# Calculation of volume per atom and density for crystals of two elements

Calculated values of the volume per atom and density are reported here for 17 crystals of two elements. All calculations were carried out in the unnamed code at the r2SCAN level.

```
crystal             volume per atom (Å³)  density (g/cm³)
TiSi2 (Fddd)                      13.961            4.125
TiAl2 (Cmcm)                      15.964            3.531
YN (rock salt)                    14.670            5.825
InN (rock salt)                   12.610            8.482
Pd2Pt7 (P-31m)                    15.176           19.189
PtSi (Pnma)                       15.078           12.289
TaSi2 (Fddd)                      14.556            9.017
Sn7C (P-43m)                      29.739            5.884
ThPb (I4_1/amd)                   30.788           11.845
HfO2 (P4_2/nmc)                   11.093           10.502
AlAs (zinc blende)                22.881            3.698
CoGe2 (fluorite)                  14.642            7.719
LaN (rock salt)                   18.666            6.801
AlP (WC type)                     16.628            2.894
BaGe5 (P6/mmm)                    22.926            6.042
TeO3 (Pnma)                       11.801            6.177
TiW3 (Fm-3m)                      15.775           15.774
```

The volume per atom ranges from 11.093 Å³ for HfO2 to 30.788 Å³ for ThPb. In this set, the volume per atom and the density appear to be unrelated.

The mean atomic mass in u, divided by the volume per atom in Å³ and multiplied by 1.6605, gives the density in g/cm³. A clear difference in density is found between TiAl2 (3.531 g/cm³) and TiW3 (15.774 g/cm³), despite a nearly identical volume per atom of 15.964 Å³ and 15.775 Å³.